Results: Fermi velocity, density of states near the Fermi level and mean nearest-neighbour distance for crystals that contain ruthenium

Below are the Fermi velocity, density of states near the Fermi level and mean nearest-neighbour distance for 8 crystals that contain ruthenium. All values are my own calculations, done with PBEsol in GPAW.

```
crystal   structure  mean Fermi velocity (×10⁵ m/s)  DOS within 0.2 eV of the Fermi level (states/eV per atom)  mean nearest-neighbour distance (Å)
NiCuRu         I4mm                           2.899                                                      1.200                                 2.51
TiAlNiRu       P4mm                           3.687                                                      0.379                                 2.56
VRu       CsCl type                           3.071                                                      1.561                                 2.58
HgRu2Si      P4/mmm                           3.144                                                      1.077                                 2.58
CuRu3         P-6m2                           5.137                                                      0.723                                 2.60
PtRu3          Imm2                           3.933                                                      1.068                                 2.64
PtRu        WC type                           3.642                                                      1.360                                 2.70
Nb2CuRu      I4/mmm                           4.504                                                      0.771                                 2.74
```

Sorting by Fermi velocity roughly reverses the order by density of states near the Fermi level, since higher Fermi velocities tend to come with lower densities of states near the Fermi level. Nb2CuRu and TiAlNiRu go against this. Nb2CuRu has the higher Fermi velocity of the two, 4.504 ×10⁵ m/s compared with 3.687 ×10⁵ m/s, but its density of states near the Fermi level, 0.771 states/eV per atom, is higher than the 0.379 states/eV per atom of TiAlNiRu.

VRu has the highest density of states near the Fermi level in the table, 1.561 states/eV per atom, and TiAlNiRu has the lowest density of states near the Fermi level, 0.379 states/eV per atom. Similar Fermi velocity does not mean similar density of states near the Fermi level here: TiAlNiRu (3.687 ×10⁵ m/s, 0.379 states/eV per atom) and PtRu (3.642 ×10⁵ m/s, 1.360 states/eV per atom).